# Computed elastic constant C11, volume per atom and minimum optical phonon frequency of crystals that contain tin

For 9 crystals that contain tin, SevenNet-l3i5 calculations in SevenNet 0.13.0 yield the elastic constant C11, volume per atom and minimum optical phonon frequency shown in the table.

```
crystal     structure  C11 (GPa)  volume per atom (Å³)  min. optical phonon at Γ (cm⁻¹)
HgSnPb4Se6      P-3m1       60.3                 28.73                            20.31
Ti4AlMo2Sn       R-3m      178.9                 16.34                            79.65
GaAuPdSn         P3m1       86.6                 20.36                            59.45
FeRu2Sn       Heusler      256.5                 14.76                           125.81
CdSnSb2           R3m       43.7                 36.35                            22.87
ZrSnO3            R3m      202.2                 15.34                           130.07
TiSnC2           R-3m      417.8                 11.74                            89.00
ZrHf2SnS8         R3m      124.4                 21.07                            28.69
GeSnPb2          P3m1       46.6                 35.03                            16.15
```

The volume per atom and the minimum optical phonon frequency mostly move in opposite directions across the table. The trend fails for ZrSnO3 against TiSnC2: ZrSnO3 leads in volume per atom (15.34 Å³ against 11.74 Å³), but its minimum optical phonon frequency is higher (130.07 cm⁻¹ against 89.00 cm⁻¹). ZrSnO3 tops the table in minimum optical phonon frequency with 130.07 cm⁻¹. GeSnPb2 sits at the bottom with 16.15 cm⁻¹.